# Distance to the site's neighbours, substitution energy and change in volume per atom computed for platinum-doped crystals

For 15 platinum-doped crystals I have put together the distance to the site's neighbours, substitution energy and change in volume per atom below. None of these numbers are measured. They come from PBE calculations run in VASP 6.6.1.

| crystal | crystal structure | defect | mean distance to neighbours (Å) | substitution energy (eV) | change in volume (%) |
|---|---|---|---|---|---|
| MgRuSn4 | I4/mcm | Pt-doped, cell of 24 atoms | 2.927 | 0.09 | 2.22 |
| Al4CuIr | R-3m | Pt-doped, cell of 24 atoms | 2.568 | -0.48 | 0.29 |
| Fe | I4/mmm | Pt-doped, cell of 32 atoms | 2.555 | 0.01 | 1.74 |
| HfNi2 | cubic Laves | Pt-doped, cell of 24 atoms | 2.534 | -0.82 | 1.73 |
| Pd | fcc | Pt-doped, cell of 27 atoms | 2.786 | -0.10 | 0.04 |
| Au | hcp | Pt-doped, cell of 36 atoms | 2.917 | 0.12 | -0.44 |
| CoNiSi4 | P4/mmm | Pt-doped, cell of 24 atoms | 2.463 | 0.15 | 3.19 |
| SrZrGa4Pd4 | P4mm | Pt-doped, cell of 30 atoms | 2.588 | -0.43 | 0.00 |
| Ti3Ir | Pm-3n | Pt-doped, cell of 32 atoms | 2.819 | -0.30 | 0.21 |
| SrCaCu2Sb2 | P-3m1 | Pt-doped, cell of 24 atoms | 2.663 | -0.83 | 0.71 |
| ZnPd | P4/mmm | Pt-doped, cell of 32 atoms | 2.752 | -0.04 | 0.07 |
| CaRh2 | cubic Laves | Pt-doped, cell of 24 atoms | 2.701 | -0.99 | 0.31 |
| Ni23B6 | Fm-3m | Pt-doped, cell of 29 atoms | 2.474 | -0.31 | 1.33 |
| NaCoO2 | P6_3/mmc | Pt-doped, cell of 32 atoms | 2.044 | 2.80 | 3.57 |
| CoSi | CsCl type | Pt-doped, cell of 32 atoms | 2.531 | 1.14 | 2.66 |

As a rough guide, the crystals whose change in volume per atom is larger are mostly the ones whose distance to the site's neighbours is smaller. An example that does not fit is Pt-doped MgRuSn4, whose change in volume per atom of 2.22 % is larger than the 0.00 % of Pt-doped SrZrGa4Pd4, while its distance to the site's neighbours, at 2.927 Å, is larger than the 2.588 Å of Pt-doped SrZrGa4Pd4. The 3 crystals that contain cobalt have a mean change in volume per atom of 3.14 %, the others one of 0.68 %. Of the crystals in the table, Pt-doped NaCoO2 has the largest change in volume per atom (3.57 %) and Pt-doped Au the smallest change in volume per atom (-0.44 %).